# Table of mean nearest-neighbour distance, density of states near the Fermi level and Fermi velocity for elemental crystals

The table below collects the mean nearest-neighbour distance, density of states near the Fermi level and Fermi velocity for 13 elemental crystals. Every value comes from a PBE+D3 calculation carried out in CP2K.

```
crystal  structure  mean nearest-neighbour distance (Å)  DOS within 0.2 eV of the Fermi level (states/eV per atom)  mean Fermi velocity (×10⁵ m/s)
Cu             fcc                               2.5308                                                       0.30                           10.93
Zn            R-3m                               2.6155                                                       0.26                           14.53
As            R-3m                               2.7207                                                       0.43                           15.86
Al             fcc                               2.8308                                                       0.37                           14.93
In            Cmce                               2.8926                                                       0.26                            6.70
Au             fcc                               2.8952                                                       0.29                           13.30
Ga             bcc                               2.8995                                                       0.41                           15.95
Ga             fcc                               2.9691                                                       0.41                           15.33
In             bcc                               3.2774                                                       0.48                           14.13
In          I4/mmm                               3.3302                                                       0.45                           14.74
Lu             hcp                               3.3401                                                       1.60                            3.27
Sn          I4/mmm                               3.3493                                                       0.52                           15.33
La             bcc                               3.6297                                                       2.65                            3.26
```

The Fermi velocity ranges from 3.26 ×10⁵ m/s for La up to 15.95 ×10⁵ m/s for Ga (bcc). There is no evident connection between the mean nearest-neighbour distance and the Fermi velocity of the crystals listed here.